The table contains 9 films that contain platinum together with their density of states near the Fermi level and work function, which were calculated with optB88-vdW in CP2K. All crystals had first been relaxed with PBEsol, and these structures were then used for the calculations.

\begin{tabular}{lrrrr}
\hline
crystal & crystal structure & film & DOS within 0.2 eV of the Fermi level (states/eV per atom) & work function (eV) \\
\hline
AlPt(110) & – & 9 Å, Al at the surface & 0.39 & 4.90 \\
AlInPt2(110) & – & 9 Å, In at the surface & 0.47 & 4.21 \\
Pd2Pt(0001) & P-3m1 & 20.2 Å & 1.87 & 5.55 \\
Pt2Mo(001) & Immm & 16.5 Å & 0.76 & 5.68 \\
PtSi(001) & Pnma & 11.8 Å & 0.28 & 4.87 \\
PtAs2(001) & C2/m & 5.5 Å & 0.34 & 4.55 \\
AlPt2Si(110) & – & 9 Å, Si at the surface & 0.41 & 5.13 \\
ZnPt3(111) & Cu3Au type & 8.9 Å & 0.91 & 5.40 \\
Pt2SiGe(010) & P2\_1/m & 5.5 Å & 0.47 & 4.95 \\
\hline
\end{tabular}

I found that a larger work function usually went together with a higher density of states near the Fermi level. This did not hold for AlPt(110) and AlInPt2(110). The work function of AlPt(110) was larger, 4.90 eV against 4.21 eV, yet its density of states near the Fermi level was lower, 0.39 states/eV per atom against 0.47 states/eV per atom.